This brief covers 6 crystals of two elements. Their Debye temperature and bulk modulus, as listed in the table, were calculated with r2SCAN in the unnamed code. The mean atomic mass is not a calculated result but follows directly from the chemical formula.

| crystal | structure | elastic Debye temperature (K) | bulk modulus (GPa) | mean atomic mass (u) |
|---|---|---|---|---|
| HfBe5 | P6/mmm | 696.7 | 134.07 | 37.26 |
| VO2 | fluorite | 702.0 | 273.61 | 27.65 |
| CaPd5 | P6/mmm | 313.7 | 128.81 | 95.36 |
| Ti2N | rutile | 712.0 | 216.74 | 36.58 |
| Cu2O | Pn-3m | 158.3 | 127.26 | 47.70 |
| VSi2 | P6_422 | 826.7 | 188.85 | 35.70 |

- Of all entries, the bulk modulus is highest for VO2, at 273.61 GPa, and lowest for Cu2O, at 127.26 GPa.
- Mean atomic mass and bulk modulus broadly run against each other in this set, with a higher mean atomic mass usually matched by a lower bulk modulus.
- CaPd5 and Cu2O run against this tendency. The mean atomic mass of CaPd5 is higher (95.36 u against 47.70 u), yet its bulk modulus is higher (128.81 GPa against 127.26 GPa).
- HfBe5 and Ti2N have nearly the same mean atomic mass (37.26 u and 36.58 u) but clearly different values of bulk modulus (134.07 GPa and 216.74 GPa).